**Crystals of space group P3m1: mean nearest-neighbour distance and density of states near the Fermi level**

The table we put together listed the mean nearest-neighbour distance and density of states near the Fermi level of 16 crystals of space group P3m1, all calculated with LDA in CP2K 2026.2.

| crystal | mean nearest-neighbour distance (Å) | DOS within 0.2 eV of the Fermi level (states/eV per atom) |
|---|---|---|
| GaIn2Sb3 | 2.7109 | 0.038 |
| Zr2Te2SeS | 2.6808 | 0.221 |
| MoSnSe2S2 | 2.5325 | 0.270 |
| ZnInNiBi | 2.5321 | 0.380 |
| Si2Ge3Sn3 | 2.4977 | 0.050 |
| Ge3Sn | 2.4829 | 0.063 |
| NiCu | 2.4334 | 1.107 |
| Mo2SeS3 | 2.4191 | 0.373 |
| Al2InBAs4 | 2.3279 | 0.040 |
| V2Ge2SnC | 2.2220 | 0.700 |
| Si4Ge2PbC3 | 2.0845 | 0.175 |
| Zn2CdSnO4 | 2.0533 | 0.106 |
| Ga3InAsN3 | 2.0320 | 0.120 |
| Si3C | 2.0024 | 0.221 |
| SiGe3C2 | 1.9601 | 0.314 |
| GaB3P2N2 | 1.7873 | 0.228 |

GaIn2Sb3 stood out with the largest mean nearest-neighbour distance of the set, 2.7109 Å, and GaB3P2N2 with the smallest mean nearest-neighbour distance, 1.7873 Å. Put side by side, mean nearest-neighbour distance and density of states near the Fermi level showed no clear relation for these crystals. For NiCu and Mo2SeS3 the mean nearest-neighbour distance was practically the same (2.4334 Å and 2.4191 Å), while the density of states near the Fermi level was not, with 1.107 states/eV per atom for NiCu and 0.373 states/eV per atom for Mo2SeS3.